Below, the bulk modulus and volume per atom are listed for 18 crystals that contain bromine. These values were obtained from calculations with PBE in GPAW 26.7.0. It should be kept in mind that these calculations do not establish whether every crystal listed can be made. Some are known only on paper.

<table>
<tr><th>crystal</th><th>structure</th><th>bulk modulus (GPa)</th><th>volume per atom (Å³)</th></tr>
<tr><td>CsRbCaZnBr6</td><td>F-43m</td><td>24</td><td>34.00</td></tr>
<tr><td>Sc2PBr3</td><td>P4/mmm</td><td>54</td><td>25.60</td></tr>
<tr><td>Cs2SnBr6</td><td>Fm-3m</td><td>8</td><td>39.51</td></tr>
<tr><td>RbGeBr3</td><td>cubic perovskite</td><td>23</td><td>34.45</td></tr>
<tr><td>Li4Br3Cl</td><td>Pm-3m</td><td>28</td><td>20.01</td></tr>
<tr><td>Cs2Ag2IBr5</td><td>Fmm2</td><td>12</td><td>36.76</td></tr>
<tr><td>RbPbBr3</td><td>cubic perovskite</td><td>19</td><td>42.66</td></tr>
<tr><td>Cs2CaZnBr6</td><td>Fm-3m</td><td>23</td><td>34.42</td></tr>
<tr><td>Na4Br3F</td><td>Pm-3m</td><td>22</td><td>24.70</td></tr>
<tr><td>NaCuBr2</td><td>P4/mmm</td><td>32</td><td>23.00</td></tr>
<tr><td>Na4Br3Cl</td><td>Pm-3m</td><td>20</td><td>26.39</td></tr>
<tr><td>Cs2AlAgBr6</td><td>Fm-3m</td><td>22</td><td>32.76</td></tr>
<tr><td>CsLiBrCl</td><td>P4/nmm</td><td>16</td><td>32.29</td></tr>
<tr><td>Rb2Na2PBr</td><td>P4mm</td><td>14</td><td>34.06</td></tr>
<tr><td>Rb2CaZnBr6</td><td>Fm-3m</td><td>24</td><td>33.57</td></tr>
<tr><td>K2IBr</td><td>P4/mmm</td><td>14</td><td>36.72</td></tr>
<tr><td>CsRbK2I2Br2</td><td>I-4m2</td><td>11</td><td>47.67</td></tr>
<tr><td>LiAg3Br4</td><td>C2/m</td><td>34</td><td>24.21</td></tr>
</table>

Where the bulk modulus is higher, the volume per atom is mostly smaller. An exception is seen with RbGeBr3 and CsLiBrCl: RbGeBr3 has the higher bulk modulus (23 GPa against 16 GPa), yet its volume per atom (34.45 Å³) is larger than that of CsLiBrCl (32.29 Å³).

The tendency is also broken by CsRbCaZnBr6 and Na4Br3F. Although a higher bulk modulus is found for CsRbCaZnBr6 (24 GPa, compared with 22 GPa for Na4Br3F), its volume per atom, 34.00 Å³, is larger than the 24.70 Å³ of Na4Br3F. For the 3 crystals that contain iodine, the mean volume per atom is 40.38 Å³. For the remaining ones, it is 30.78 Å³. Of all crystals listed, CsRbK2I2Br2 has the largest volume per atom, at 47.67 Å³, and Li4Br3Cl the smallest, at 20.01 Å³.